Below are the shear modulus, mean nearest-neighbour distance and longitudinal speed of sound of 10 crystals of two elements. They come from PET-OMAD-S calculations in UPET. The mean atomic mass comes from the chemical formula, not from the calculations.

<table>
<tr><th>crystal</th><th>shear modulus (GPa)</th><th>mean atomic mass (u)</th><th>mean nearest-neighbour distance (Å)</th><th>longitudinal speed of sound (km/s)</th></tr>
<tr><td>RbSb2 (cubic Laves)</td><td>17</td><td>110</td><td>3.4128</td><td>3.19</td></tr>
<tr><td>GeO2 (I-42d)</td><td>20</td><td>35</td><td>1.7544</td><td>3.85</td></tr>
<tr><td>PdGe2 (fluorite)</td><td>7</td><td>84</td><td>2.5881</td><td>3.85</td></tr>
<tr><td>AlSb (NiAs type)</td><td>17</td><td>74</td><td>2.8489</td><td>4.09</td></tr>
<tr><td>AlAg (NiAs type)</td><td>32</td><td>67</td><td>2.7711</td><td>4.72</td></tr>
<tr><td>SrSi2 (P4_332)</td><td>31</td><td>48</td><td>2.6611</td><td>5.33</td></tr>
<tr><td>W2C (P-31m)</td><td>134</td><td>127</td><td>2.0973</td><td>5.45</td></tr>
<tr><td>NaH (rock salt)</td><td>18</td><td>12</td><td>2.3978</td><td>5.68</td></tr>
<tr><td>TaRh3 (Cu3Au type)</td><td>151</td><td>122</td><td>2.7176</td><td>5.73</td></tr>
<tr><td>GaN (P4_2/mnm)</td><td>83</td><td>42</td><td>1.9173</td><td>6.93</td></tr>
</table>

The longitudinal speed of sound is highest for GaN, at 6.93 km/s, and lowest for RbSb2, at 3.19 km/s. Crystals with a higher longitudinal speed of sound tend to have a higher shear modulus. Compare NaH with AlAg. The longitudinal speed of sound of NaH is higher, at 5.68 km/s against 4.72 km/s. But its shear modulus is lower, at 18 GPa against 32 GPa.